Density, mean nearest-neighbour distance and band gap across crystals of space group Imm2 that contain sulfur

For 10 crystals of space group Imm2 that contain sulfur, we calculated the density, mean nearest-neighbour distance and band gap. The calculations used PBE and were carried out in SIESTA 5.4.2. The mean atomic mass is not a computed result. It follows directly from each formula.

| crystal | mean atomic mass (u) | density (g/cm³) | mean nearest-neighbour distance (Å) | band gap (eV) |
|---|---|---|---|---|
| CdHg2Te2S | 133 | 6.684 | 2.747 | 0.000 |
| Hg5TeSe3S | 140 | 7.728 | 2.673 | 0.000 |
| Cd5TeSe3S | 96 | 5.345 | 2.663 | 0.501 |
| InBiTeS2 | 103 | 4.583 | 2.660 | 1.150 |
| Na2Bi2S3O | 72 | 5.350 | 2.648 | 0.272 |
| Nb2SnS | 84 | 7.415 | 2.595 | 0.000 |
| ScInTeS2 | 70 | 3.587 | 2.542 | 1.539 |
| InAsTeS2 | 76 | 4.082 | 2.511 | 0.387 |
| Zn5TeSe3S | 72 | 5.031 | 2.472 | 1.133 |
| Ti2SO | 36 | 4.712 | 2.265 | 0.000 |

In Zn5TeSe3S 1.133 eV, Cd5TeSe3S 0.501 eV, Hg5TeSe3S 0.000 eV, a single element moves down its group. The band gap drops steadily along the way. Crystals with a larger band gap tend to have a lower density. Na2Bi2S3O and Ti2SO break the pattern. The band gap of Na2Bi2S3O, 0.272 eV, is larger than the 0.000 eV of Ti2SO. Even so, its density is higher: 5.350 g/cm³ against 4.712 g/cm³. Among the crystals, 3 contain indium. Their mean band gap is 1.025 eV, compared with 0.272 eV for the others.